**Change in volume per atom, distance to the site's neighbours and substitution energy across phosphorus-doped crystals**

We calculate the change in volume per atom, distance to the site's neighbours and substitution energy of 13 phosphorus-doped crystals with PET-MAD-S 1.6, running UPET, and collect the results in this table.

| crystal | crystal structure | defect | change in volume (%) | mean distance to neighbours (Å) | substitution energy (eV) |
|---|---|---|---|---|---|
| PbSe | rock salt | P-doped, cell of 32 atoms | -0.92 | 2.946 | 1.5 |
| NiPtAs4 | P2_1/c | P-doped, cell of 24 atoms | -0.81 | 2.387 | 0.0 |
| SiGe3Sn2 | P3m1 | P-doped, cell of 24 atoms | -0.62 | 2.541 | -0.1 |
| Si3Ge | P-6m2 | P-doped, cell of 32 atoms | -0.58 | 2.372 | 0.0 |
| Ge3Sn | P3m1 | P-doped, cell of 36 atoms | -0.33 | 2.553 | -0.1 |
| Si2GeC | Pmm2 | P-doped, cell of 32 atoms | -0.32 | 1.943 | 0.6 |
| Pb3SeS2 | I4/mmm | P-doped, cell of 30 atoms | -0.23 | 2.923 | 1.5 |
| Si3Ge7 | Imm2 | P-doped, cell of 30 atoms | -0.03 | 2.402 | 0.3 |
| PdS | P4_2/m | P-doped, cell of 32 atoms | -0.01 | 2.313 | 0.7 |
| Si4SnC5 | I-4m2 | P-doped, cell of 50 atoms | 2.09 | 2.175 | 0.7 |
| Mn2B | I4/mcm | P-doped, cell of 24 atoms | 2.31 | 2.211 | 0.5 |
| YB6 | Pm-3m | P-doped, cell of 56 atoms | 2.48 | 1.863 | 3.3 |
| YC2 | I4/mmm | P-doped, cell of 24 atoms | 3.05 | 1.699 | 0.4 |

P-doped PbSe has the largest distance to the site's neighbours in the table, at 2.946 Å, and P-doped YC2 has the smallest, at 1.699 Å. A larger change in volume per atom generally goes with a smaller distance to the site's neighbours in this table. P-doped Pb3SeS2 breaks the pattern relative to P-doped NiPtAs4. Its change in volume per atom is larger (-0.23 % against -0.81 %), while its distance to the site's neighbours is larger (2.923 Å against 2.387 Å). Averaged over the 3 crystals that contain carbon, the distance to the site's neighbours comes to 1.939 Å. The other crystals give a mean of 2.451 Å.

The defects are neutral, and their energies refer to atoms exchanged with the pure elements.